# Calculated effective electron mass, minimum direct gap and formation energy for crystals that contain sulfur

None of the values in this table are measured. The effective electron mass, minimum direct gap and formation energy of these 8 crystals that contain sulfur come from PBEsol calculations carried out in Quantum ESPRESSO.

| crystal | electron mass (mₑ) | minimum direct gap (eV) | formation energy (eV/atom) |
|---|---|---|---|
| MgZn2S3 (I-4m2) | 0.19 | 2.4 | -1.01 |
| AlPS4 (I-4) | 0.73 | 2.5 | -0.59 |
| ZnHgS2 (P-4m2) | 0.07 | 0.4 | -0.48 |
| Cd5TeS4 (I-4m2) | 0.08 | 0.4 | -0.55 |
| Si2P2S (Cmc2_1) | 0.34 | 1.3 | -0.27 |
| MgZn4Se2S3 (R3m) | 0.15 | 1.6 | -0.86 |
| Zn3SeS2 (I-4m2) | 0.14 | 1.7 | -0.76 |
| Pb5Te2Se2S (R3m) | 0.12 | 0.4 | -0.47 |

Of all the crystals listed, Si2P2S has the highest formation energy (-0.27 eV/atom) and MgZn2S3 the lowest (-1.01 eV/atom). A larger minimum direct gap usually goes with a lower formation energy in this table. This is a tendency, and it has exceptions. AlPS4 and MgZn4Se2S3 run against this: AlPS4 has the larger minimum direct gap (2.5 eV against 1.6 eV), yet its formation energy is higher (-0.59 eV/atom against -0.86 eV/atom). Si2P2S and ZnHgS2 likewise do not follow the tendency. With 1.3 eV, Si2P2S has the larger minimum direct gap (compared with 0.4 eV for ZnHgS2), but the formation energy of Si2P2S is higher, -0.27 eV/atom as opposed to -0.48 eV/atom. It helps to group the crystals. Those that contain zinc, 4 in all, have a mean formation energy of -0.78 eV/atom, while the others come to -0.47 eV/atom.